This table summarizes bulk moduli of 8 crystals of two elements, as computed at the r2SCAN level with the unnamed plane-wave code. Mean atomic masses follow directly from the chemical formulae and were not computed.

```
crystal,bulk modulus (GPa),mean atomic mass (u)
AlN (P6_3/mmc),222,20.49
NiF2 (rutile),126,32.23
Al12W (Im-3),96,39.05
Be5Au (F-43m),145,40.34
Ta2O5 (I4/mmm),152,63.13
CdSe (Fm-3m),70,95.69
TlF (Pbcm),12,111.69
MoIr3 (P6_3/mmc),364,168.15
```

We see no systematic dependence of bulk modulus on mean atomic mass here. With 364 GPa, the bulk modulus of MoIr3 is the highest in the set. At the other end, TlF has 12 GPa.